### Minimum direct gap and mean nearest-neighbour distance of crystals that contain gallium

This table gives calculated values of minimum direct gap and mean nearest-neighbour distance for 6 crystals that contain gallium. The calculations were done with HISS in the unnamed code. Unlike the other columns, the mean atomic mass is simply worked out from the formula of each crystal.

| crystal | structure | minimum direct gap (eV) | mean atomic mass (u) | mean nearest-neighbour distance (Å) |
|---|---|---|---|---|
| GaIn6Sb7 | R3 | 0.764 | 115.07 | 2.7537 |
| GaIn6As7 | R3 | 0.919 | 91.65 | 2.5611 |
| GaIn6P7 | R3 | 2.045 | 69.68 | 2.4728 |
| AlGa4InN6 | Cmmm | 3.523 | 42.06 | 2.0571 |
| GaN | rock salt | 5.511 | 41.87 | 2.0895 |
| GaN | wurtzite | 4.231 | 41.87 | 1.9319 |

Of the crystals in the table, GaN (rock salt) has the largest minimum direct gap, at 5.511 eV, and GaIn6Sb7 has the smallest, at 0.764 eV. There is a tendency here: the larger the minimum direct gap, the lower the mean atomic mass. It does not hold for every pair.

Look at GaIn6P7 2.045 eV, GaIn6As7 0.919 eV, GaIn6Sb7 0.764 eV. Here one element is replaced by the next one down its group each time, and the minimum direct gap goes down with every step. Splitting the table in two is useful here: the 3 crystals that contain nitrogen average 4.422 eV in minimum direct gap, and the others average 1.243 eV.